### Crystals that contain sulfur: calculated band gaps

The values in the table below are the band gaps of 15 crystals that contain sulfur, calculated with r2SCAN using GPAW. I should add that the structures used here had already been relaxed with LDA. Unlike the other columns, the mean atomic mass was not calculated but simply taken from the formula.

```
crystal	structure	band gap (eV)	mean atomic mass (u)
K2S	antifluorite	2.97	36.8
ZnAl2Se2S2	Cmm2	2.62	48.8
Ga2S3	Cc	2.52	47.1
ZnGa2Se2S2	Cmm2	1.96	61.0
BaCuSF	P4/nmm	1.82	63.0
ZnIn2Se2S2	Cmm2	1.58	73.9
ScAlGa2S6	R3	1.36	40.4
FeAsS	P2_1/c	0.92	54.3
NaAg2BiS4	I-42m	0.00	72.0
KMo3S3	P6_3/m	0.00	60.4
TaVS5	Pm	0.00	56.0
Pt2TeSeS2	Cm	0.00	110.1
LiFeTeS	P3m1	0.00	55.6
LiFeSeS	P3m1	0.00	43.5
TiS	WC type	0.00	40.0
```

Between the mean atomic mass and the band gap I can see no clear relation in this table.